# Worked example: the distance to the site's neighbours and change in volume per atom of point defects in crystals that contain vanadium

In this example we consider 8 point defects in crystals that contain vanadium. For each of them the distance to the site's neighbours and change in volume per atom were calculated at the MACE-MPA-0 level using MACE 0.3.16, and the results are collected in the following table.

| crystal | crystal structure | defect | mean distance to neighbours (Å) | change in volume (%) |
|---|---|---|---|---|
| Sr3V2O8 | R-3m | Ta-doped, cell of 26 atoms | 1.855 | 2.96 |
| HfTi2VO8 | Cmm2 | Cr-doped, cell of 24 atoms | 2.024 | 1.17 |
| TaVO5 | Pnma | Zr-doped, cell of 28 atoms | 2.101 | 2.92 |
| VInO4 | Cmcm | 25% Sn | 2.112 | -1.76 |
| TiV3O8 | Cmmm | Cl-doped, cell of 24 atoms | 2.368 | 5.79 |
| TaV2 | I4_1/amd | 25% Hf, −1.5% biaxial strain in the (001) plane | 2.584 | 6.41 |
| V | bcc | 3.12% Ti | 2.643 | 0.81 |
| BaSrVSbO6 | F-43m | Rb-doped, cell of 40 atoms | 2.975 | -0.47 |

Of the crystals in the table, Rb-doped BaSrVSbO6 has the largest distance to the site's neighbours, 2.975 Å, and Ta-doped Sr3V2O8 has the smallest, 1.855 Å. We find no clear connection between change in volume per atom and distance to the site's neighbours among these crystals.